Calculated net spin moment per atom, density of states near the Fermi level and Fermi velocity, crystals of space group P-3m1

For 8 crystals of space group P-3m1 I ran PBEsol calculations in VASP 6.6.1. The table gives the resulting net spin moment per atom, density of states near the Fermi level and Fermi velocity. The geometries come from an earlier PBE relaxation. The mean atomic mass column comes straight from the formula.

```
crystal  mean atomic mass (u)  net moment per atom (μB)  DOS within 0.2 eV of the Fermi level (states/eV per atom)  mean Fermi velocity (×10⁵ m/s)
Fe2Ni                      57                     1.974                                                        1.3                             2.6
TiCrO2                     33                     0.994                                                        0.8                             1.8
TiCrS2                     41                     0.842                                                        0.8                             2.9
NbMnAs2                    74                     0.725                                                        0.8                             3.1
CrNiTe2                    91                     0.680                                                        0.7                             3.7
CrWN2                      66                     0.000                                                        0.7                             4.4
TiCrTe2                    89                     0.972                                                        0.6                             2.5
TiCrSe2                    64                     0.965                                                        0.6                             2.7
```

- The net spin moment per atom ranges from 0.000 μB for CrWN2 to 1.974 μB for Fe2Ni.
- The Fermi velocity and the net spin moment per atom tend to move in opposite directions here.
- Compare Fe2Ni and TiCrO2. The Fermi velocity of Fe2Ni is higher (2.6 ×10⁵ m/s against 1.8 ×10⁵ m/s), but its net spin moment per atom, 1.974 μB, is larger than that of TiCrO2, 0.994 μB.
- In the series TiCrO2 0.994 μB, TiCrS2 0.842 μB, TiCrSe2 0.965 μB, TiCrTe2 0.972 μB, one element steps down its group, but the net spin moment per atom does not move in one direction.